Below are 9 films that contain aluminium with their ionisation energy and surface energy, as calculated in VASP 6.6.1 with PBEsol.

| crystal | crystal structure | film | ionisation energy (eV) | surface energy (J/m²) |
|---|---|---|---|---|
| Na3AlP2(001) | Ibam | 9.0 Å | 3.976 | 0.6 |
| AlGaIn3P5(11-20) | R3m | 8.1 Å | 5.386 | 0.7 |
| Sc3Al2N5(100) | C2/m | 13.3 Å | 4.902 | 3.5 |
| Al3InN4(11-20) | P3m1 | 6.4 Å | 5.502 | 1.8 |
| Al3SbAs2(100) | Imm2 | 10.3 Å | 5.178 | 0.7 |
| Al2O3(010) | Pbcn | 9.6 Å | 6.430 | 2.2 |
| Al2In3Sb4As(11-20) | R3m | 8.9 Å | 4.805 | 0.4 |
| AlAuS3(010) | Cc | 5.6 Å | 6.186 | 0.3 |
| Ga3AlAs4(11-20) | R3m | 6.0 Å | 5.106 | 0.8 |

The highest ionisation energy in the table belongs to Al2O3(010) (6.430 eV), the lowest ionisation energy to Na3AlP2(001) (3.976 eV). For these crystals, knowing the ionisation energy tells you little about the surface energy.